Elastic constant C33 and maximum zone-centre phonon frequency without LO shift of crystals of space group I4/mmm

The table covers 10 crystals of space group I4/mmm. Each row gives the elastic constant C33 and maximum zone-centre phonon frequency without LO shift as calculated with PET-OMAD-S in UPET.

```
crystal     C33 (GPa)  max. phonon at Γ, no LO shift (cm⁻¹)
Ga4Ag3             85                                   159
AuPdSn            220                                   166
MgPb2SeS2         110                                   264
BaZn2P2            92                                   291
NbAl3             256                                   337
Re2Si             401                                   350
TaNb2P3           305                                   404
VMo4Si10          462                                   419
ZrTa2Nb2N5        571                                   628
YNi2B2C           279                                  1262
```

Of all entries, ZrTa2Nb2N5 has the highest elastic constant C33 (571 GPa), while the elastic constant C33 of Ga4Ag3 is lowest (85 GPa). There is a tendency for the maximum zone-centre phonon frequency without LO shift to be higher where the elastic constant C33 is higher. AuPdSn and BaZn2P2 go against this: the elastic constant C33 of AuPdSn is higher (220 GPa against 92 GPa), yet its maximum zone-centre phonon frequency without LO shift is lower (166 cm⁻¹ against 291 cm⁻¹). For the 3 crystals that contain niobium, the mean elastic constant C33 comes to 377 GPa, compared with 236 GPa for all other entries.